This table brings together 15 crystals of space group P-6m2 and their entropy at 298 K, maximum zone-centre phonon frequency without LO shift and elastic constant C13. The numbers come from PBEsol calculations run in VASP. Do not count the mean atomic mass among the results. You can work it out from the formula.

```
crystal	entropy at 298 K (J/(K·mol of atoms))	max. phonon at Γ, no LO shift (cm⁻¹)	mean atomic mass (u)	C13 (GPa)
Au2SnBi	51.93	155.8	180.4	67.9
BaAgAs	44.65	172.6	106.7	21.9
NiRu2Mo	32.78	249.2	89.2	192.5
NiCu3	30.27	278.2	62.3	105.0
Al2CuPt	33.48	342.7	78.1	115.1
Al3Pt	30.23	345.2	69.0	90.2
Al2NiCu	27.84	350.7	44.1	94.3
Al2CuIr	31.36	351.6	77.4	118.6
Al3Ni	26.75	353.9	34.9	77.2
BaLiAs	35.94	357.7	73.1	14.0
Ta2NbN3	16.11	628.5	82.8	157.4
NbVN2	12.74	646.8	43.0	152.3
ZrWC2	17.98	744.0	74.8	166.2
SiC	9.77	887.5	20.0	33.5
RbSrCO3F	27.53	1434.0	36.0	22.9
```

For Au2SnBi the entropy at 298 K is 51.93 J/(K·mol of atoms). No crystal in the table goes above that. For SiC it is 9.77 J/(K·mol of atoms), and none goes below. Now compare maximum zone-centre phonon frequency without LO shift and entropy at 298 K. Crystals with a higher maximum zone-centre phonon frequency without LO shift mostly have a lower entropy at 298 K. This is a tendency, not a strict rule.

Here is a case that breaks the rule. BaLiAs has a maximum zone-centre phonon frequency without LO shift of 357.7 cm⁻¹, NiCu3 one of 278.2 cm⁻¹. So the maximum zone-centre phonon frequency without LO shift is higher for BaLiAs. Its entropy at 298 K is 35.94 J/(K·mol of atoms), though, and that is higher than 30.27 J/(K·mol of atoms) for NiCu3. Look also at RbSrCO3F and Ta2NbN3. Here RbSrCO3F has the higher maximum zone-centre phonon frequency without LO shift of the two, with 1434.0 cm⁻¹ against 628.5 cm⁻¹. Still, its entropy at 298 K of 27.53 J/(K·mol of atoms) is higher than the 16.11 J/(K·mol of atoms) found for Ta2NbN3.